## Crystals of space group Pmm2 that contain phosphorus compared by density, formation energy, minimum direct gap and volume per atom

Here we compare density, formation energy, minimum direct gap and volume per atom for 7 crystals of space group Pmm2 that contain phosphorus. The values come from calculations with PBE, run in GPAW 26.7.0.

| crystal | density (g/cm³) | formation energy (eV/atom) | minimum direct gap (eV) | volume per atom (Å³) |
|---|---|---|---|---|
| Al3AsP2 | 2.77 | -0.58 | 1.46 | 21.77 |
| Al4As3P | 3.30 | -0.52 | 1.45 | 22.89 |
| Ga4As3P | 4.77 | -0.36 | 0.43 | 23.27 |
| AlIn3P4 | 4.15 | -0.34 | 0.98 | 24.79 |
| B4P3N | 3.04 | -0.32 | 0.70 | 10.25 |
| AlGaSbP | 4.10 | -0.28 | 0.39 | 25.26 |
| Al2In2Sb3P | 4.67 | -0.19 | 0.28 | 30.21 |

Crystals with a larger volume per atom mostly have a higher density as well. The trend is not strict. Take AlGaSbP and Ga4As3P. AlGaSbP has the larger volume per atom, 25.26 Å³ against 23.27 Å³. But its density is lower, 4.10 g/cm³ against 4.77 g/cm³. To find the density, divide the mean atomic mass by the volume per atom. Taking mass in u and volume in Å³, a factor of 1.6605 converts the result to g/cm³. Al2In2Sb3P has the largest volume per atom in the table, at 30.21 Å³. B4P3N has the smallest volume per atom, at 10.25 Å³. Al4As3P and Ga4As3P have nearly the same volume per atom, 22.89 Å³ and 23.27 Å³. Their density differs clearly: 3.30 g/cm³ against 4.77 g/cm³.